**Crystals that contain ruthenium and their calculated volume per atom, maximum atomic spin moment and density**

The table below lists the volume per atom, maximum atomic spin moment and density of 6 crystals that contain ruthenium, calculated with r2SCAN+rVV10 in VASP 6.6.1. The column for the mean atomic mass is derived from the formula of each crystal rather than from the calculations.

```
crystal,structure,volume per atom (Å³),max. spin moment of an atom (μB),density (g/cm³),mean atomic mass (u)
CeRuPO,P4/nmm,15.95,0.65,7.500,72
RuBiO3,cubic perovskite,12.27,0.87,9.688,72
Li3Ni3RuO8,R-3m,9.24,1.20,5.103,28
Sr2HfRuO6,P4/mmm,12.91,1.46,7.083,55
BaRuO3,cubic perovskite,13.05,1.65,7.289,57
EuRu4Sb12,Im-3,23.78,6.50,8.287,119
```

The highest density in the table belongs to RuBiO3, at 9.688 g/cm³, while the lowest is that of Li3Ni3RuO8, at 5.103 g/cm³. On the whole, the mean atomic mass is higher where the density is higher. The tendency does not hold for RuBiO3 and EuRu4Sb12. The density is 9.688 g/cm³ for RuBiO3 and 8.287 g/cm³ for EuRu4Sb12, but the mean atomic mass of RuBiO3, 72 u, is lower than the 119 u of EuRu4Sb12. The lower density of EuRu4Sb12 compared with RuBiO3 follows entirely from the space its atoms occupy. The volume per atom of EuRu4Sb12 is 23.78 Å³, whereas that of RuBiO3 is 12.27 Å³, and this difference outweighs the heavier atoms of EuRu4Sb12, since density equals mean atomic mass divided by volume per atom.